Calculations with r2SCAN in VASP were performed for 6 crystals of space group Cm, and the resulting effective hole mass, density and band gap are collected in the table below.

| crystal | hole mass (mₑ) | density (g/cm³) | band gap (eV) |
|---|---|---|---|
| Sc2Cd3SnO8 | 3.53 | 5.726 | 1.494 |
| YScAlInN4 | 0.68 | 5.695 | 1.859 |
| MgZnCd2Te4 | 0.28 | 5.168 | 1.621 |
| Zn3HgTe3Se | 0.22 | 6.211 | 0.738 |
| Al3GaIn2SbAs5 | 0.16 | 4.735 | 1.014 |
| Ga5In2As7 | 0.09 | 5.385 | 0.511 |

Crystals with a larger band gap mostly have a larger effective hole mass as well. YScAlInN4 and Sc2Cd3SnO8 run against this tendency. Although YScAlInN4 has the larger band gap (1.859 eV, compared with 1.494 eV for Sc2Cd3SnO8), its effective hole mass of 0.68 mₑ is smaller than the 3.53 mₑ of Sc2Cd3SnO8. YScAlInN4 is found to have the largest band gap in the table (1.859 eV), while Ga5In2As7 has the smallest (0.511 eV).

Whether each of these crystals can actually be made is not established by such calculations. Some are known only on paper.